### Density of states near the Fermi level and mean nearest-neighbour distance of crystals of space group Cmmm that contain sulfur

Below are 16 crystals of space group Cmmm that contain sulfur with their density of states near the Fermi level and mean nearest-neighbour distance. I computed every value in VASP 6.6.1 at the PBEsol level.

\begin{tabular}{lrr}
\hline
crystal & DOS within 0.2 eV of the Fermi level (states/eV per atom) & mean nearest-neighbour distance (Å) \\
\hline
VSnS4 & 0.40 & 2.373 \\
Cd2PbS3 & 0.12 & 2.617 \\
CaCd2S3 & 0.18 & 2.589 \\
TiPbS4 & 0.40 & 2.434 \\
AlWS4 & 0.59 & 2.345 \\
GeTeS4 & 0.30 & 2.454 \\
KLiTa2S6 & 0.21 & 2.506 \\
Cr2S3O3 & 0.45 & 1.947 \\
TaCrS4 & 0.41 & 2.338 \\
RuSnS4 & 0.56 & 2.370 \\
ZrMoS4 & 0.73 & 2.405 \\
Cd3SnS4 & 0.14 & 2.715 \\
TaSnS4 & 0.28 & 2.450 \\
HfVS4 & 0.60 & 2.371 \\
NbSnS4 & 0.33 & 2.455 \\
LiTa2AgS6 & 0.21 & 2.462 \\
\hline
\end{tabular}

The density of states near the Fermi level is highest for ZrMoS4, at 0.73 states/eV per atom, and lowest for Cd2PbS3, at 0.12 states/eV per atom. Crystals with a higher density of states near the Fermi level mostly have a smaller mean nearest-neighbour distance. Against this tendency, the mean nearest-neighbour distance of ZrMoS4 (2.405 Å) is larger than that of TaCrS4 (2.338 Å), although ZrMoS4 has a higher density of states near the Fermi level (0.73 states/eV per atom against 0.41 states/eV per atom). The 3 crystals that contain cadmium have a mean density of states near the Fermi level of 0.15 states/eV per atom, the others one of 0.42 states/eV per atom. Replacing one element by the next one down its group lowers the density of states near the Fermi level each time: VSnS4 0.40 states/eV per atom, NbSnS4 0.33 states/eV per atom, TaSnS4 0.28 states/eV per atom.